Calculations with PET-OMAD-S, run in UPET 0.3.1, provide the minimum optical phonon frequency, volume per atom and maximum zone-centre phonon frequency without LO shift of the 12 crystals of space group P6_3/mmc below.

```
crystal  min. optical phonon at Γ (cm⁻¹)  volume per atom (Å³)  max. phonon at Γ, no LO shift (cm⁻¹)
YAl3                              119.96                 19.11                                 314.1
AlInTe3                           −79.44                 30.82                                 313.7
KLiTe2                            −32.72                 33.88                                 199.8
MoN                               117.80                  9.81                                 618.1
TlCN2                              27.94                 16.49                                1927.5
Ti3SiB2                            91.42                 12.78                                 592.1
LiGaSb                             61.80                 20.23                                 329.9
BaHgAs                             41.30                 29.48                                 125.5
Mg3Ir                             −34.60                 17.03                                 376.9
CaCuP                             100.56                 17.82                                 301.2
ScAl3C3                            83.66                 11.51                                 778.9
LiMgSn                             29.69                 21.57                                 295.2
```

As a rule, the volume per atom is smaller where the maximum zone-centre phonon frequency without LO shift is higher, with some exceptions. AlInTe3 runs against this trend. Its maximum zone-centre phonon frequency without LO shift is higher than that of LiMgSn (313.7 cm⁻¹ against 295.2 cm⁻¹), yet its volume per atom is larger (30.82 Å³ against 21.57 Å³). With maximum zone-centre phonon frequencies without LO shift of 314.1 cm⁻¹ and 313.7 cm⁻¹, YAl3 and AlInTe3 are close in maximum zone-centre phonon frequency without LO shift. Their volumes per atom, 19.11 Å³ and 30.82 Å³, are not. Read each negative frequency in the table as an imaginary one. It signals that the structure is unstable in its present form.